## Computed surface energy and band gap of films with (100) faces that contain selenium

I calculated the surface energy and band gap of 16 films with (100) faces that contain selenium with PBE in GPAW. The results are in the table.

\begin{tabular}{lrrrr}
\hline
crystal & crystal structure & film & surface energy (J/m²) & band gap (eV) \\
\hline
Cs2Se3(100) & Cmc2\_1 & 4.1 Å & 0.182 & 1.42 \\
Na3AsSe4(100) & P-42\_1c & 7.4 Å & 0.188 & 1.54 \\
Sc2GeTe3Se(100) & Imm2 & 8.7 Å & 0.193 & 0.50 \\
Li3PSe2S2(100) & P-42\_1m & 12.3 Å & 0.202 & 1.95 \\
Na3PSe4(100) & P-42\_1c & 11.0 Å & 0.215 & 1.49 \\
Hg5Te3Se2(100) & C2 & 15.4 Å & 0.225 & 0.50 \\
Cd5Te2Se3(100) & Imm2 & 6.8 Å & 0.256 & 1.45 \\
ScSnSe2I(100) & I-4m2 & 6.8 Å & 0.257 & 0.70 \\
In4SeS5(100) & C2 & 9.7 Å & 0.312 & 0.82 \\
TeSe(100) & C2 & 22.0 Å & 0.343 & 0.65 \\
CuSe2(100) & Pnnm & 5.1 Å & 0.352 & 0.00 \\
Te5Se(100) & C2 & 11.7 Å & 0.362 & 0.55 \\
Pb6SeS5(100) & C2/m & 19.2 Å & 0.379 & 0.18 \\
RuSe2(100) & Pnnm & 7.4 Å & 1.478 & 0.00 \\
HfSiSe(100) & P4/nmm & 8.9 Å & 1.722 & 0.00 \\
Ta2Se(100) & P4/nmm & 6.7 Å & 1.786 & 0.00 \\
\hline
\end{tabular}

The surface energy ranges from 0.182 J/m² for Cs2Se3(100) to 1.786 J/m² for Ta2Se(100). Crystals with a higher surface energy mostly have a smaller band gap, though not without exceptions. Not every pair follows the tendency. In4SeS5(100) has a higher surface energy than Sc2GeTe3Se(100) (0.312 J/m² against 0.193 J/m²), yet its band gap of 0.82 eV is larger than the 0.50 eV of Sc2GeTe3Se(100).